For 13 crystals of two elements, mean nearest-neighbour distance and minimum optical phonon frequency were calculated with UPET at the PET-MAD-S 1.6 level, and the results are collected below.

```
crystal    structure  mean nearest-neighbour distance (Å)  min. optical phonon at Γ (cm⁻¹)
PtRh3     Cu3Au type                               2.7138                              156
W3Mo4           C2/m                               2.7347                              134
NbRu11           R32                               2.6415                              109
WO2         P4_2/mnm                               1.9635                              145
LaGa2         P6/mmm                               2.7692                              -69
Ge9Sn            R3m                               2.4777                               37
PdIr2         I4/mmm                               2.6835                              122
SnO2        fluorite                               2.1979                              310
GeO2          rutile                               1.8769                              169
W2Mo            Fmmm                               2.7392                              109
ScSn2    cubic Laves                               3.1676                              -97
MoP          WC type                               2.4551                              342
Ta4Al3        P6/mmm                               2.6358                               91
```

Looking across the table, mean nearest-neighbour distance tends to fall as minimum optical phonon frequency rises, although the trend is not strict. For W3Mo4 and Ge9Sn, things go the other way: W3Mo4 leads in minimum optical phonon frequency with 134 cm⁻¹ against 37 cm⁻¹, but its mean nearest-neighbour distance is larger, at 2.7347 Å compared with 2.4777 Å. The largest mean nearest-neighbour distance in the table belongs to ScSn2, at 3.1676 Å, and the smallest to GeO2, at 1.8769 Å. Negative values in the phonon frequency table are imaginary frequencies written with a minus sign. A structure with such a frequency is not stable in this form.